The 9 films with (010) faces considered here were each calculated with HSE06@PBE, using GPAW, and their minimum direct gap, ionisation energy and electron affinity are collected in the table. Prior to these calculations, all structures were relaxed with PBE.

| crystal | crystal structure | film | minimum direct gap (eV) | ionisation energy (eV) | electron affinity (eV) |
|---|---|---|---|---|---|
| Zr2SO3(010) | – | 10 Å, S at the surface | 3.7 | 7.6 | 4.01 |
| Zn3TeSeS(010) | Cm | 6.1 Å | 2.9 | 6.3 | 3.36 |
| Al2InP3(010) | – | 12 Å, P at the surface | 2.5 | 6.0 | 4.18 |
| Al2O3(010) | Pnnm | 9.7 Å | 4.9 | 8.8 | 3.90 |
| HfO2(010) | Pca2_1 | 5.1 Å | 5.3 | 8.4 | 3.22 |
| Ta2O5(010) | Pmmn | 13.1 Å | 3.9 | 6.8 | 3.95 |
| MgZnO2(010) | Cm | 5.0 Å | 3.8 | 7.1 | 3.28 |
| ZnWO4(010) | P2/c | 5.8 Å | 5.3 | 8.7 | 3.47 |
| Si2Ge(010) | Imm2 | 11.8 Å, H-capped | 1.6 | 4.9 | 3.34 |

The mean minimum direct gap is 4.5 eV for the 6 entries that contain oxygen and 2.3 eV for all other entries. The data suggest a general tendency: where the ionisation energy is higher, the minimum direct gap is usually larger too. An exception is Zr2SO3(010). Its ionisation energy (7.6 eV) is higher than that of Ta2O5(010) (6.8 eV), yet its minimum direct gap, 3.7 eV, is smaller than the 3.9 eV of Ta2O5(010).